Values of shear modulus and Debye temperature for crystals of space group Pmc2_1

Calculations with PBEsol in the unnamed code yield the shear modulus and Debye temperature of the 12 crystals of space group Pmc2_1 in the table. Unlike the other columns, the mean atomic mass is fixed by the formula alone.

| crystal | mean atomic mass (u) | shear modulus (GPa) | elastic Debye temperature (K) |
|---|---|---|---|
| BaNa2CdSb2 | 89.9 | 14 | 179 |
| HfWO5 | 63.2 | 13 | 189 |
| Na2SrCdSb2 | 81.6 | 15 | 196 |
| MgZnSe2 | 61.9 | 19 | 246 |
| PdPtSi2 | 89.4 | 75 | 370 |
| PtIrSi2 | 110.9 | 102 | 387 |
| CoPtSi2 | 77.5 | 101 | 452 |
| Al4RuOs | 66.5 | 87 | 456 |
| ZnBeS2 | 34.6 | 46 | 475 |
| VCo2WSi2 | 68.1 | 131 | 540 |
| WMoN2 | 77.0 | 234 | 655 |
| Ti2SiC | 34.0 | 137 | 772 |

At the extremes of Debye temperature stand Ti2SiC with 772 K and BaNa2CdSb2 with 179 K. The Debye temperature and the shear modulus tend to increase together across the table. An exception is ZnBeS2: its Debye temperature is higher than that of PtIrSi2 (475 K against 387 K), yet its shear modulus is lower (46 GPa against 102 GPa).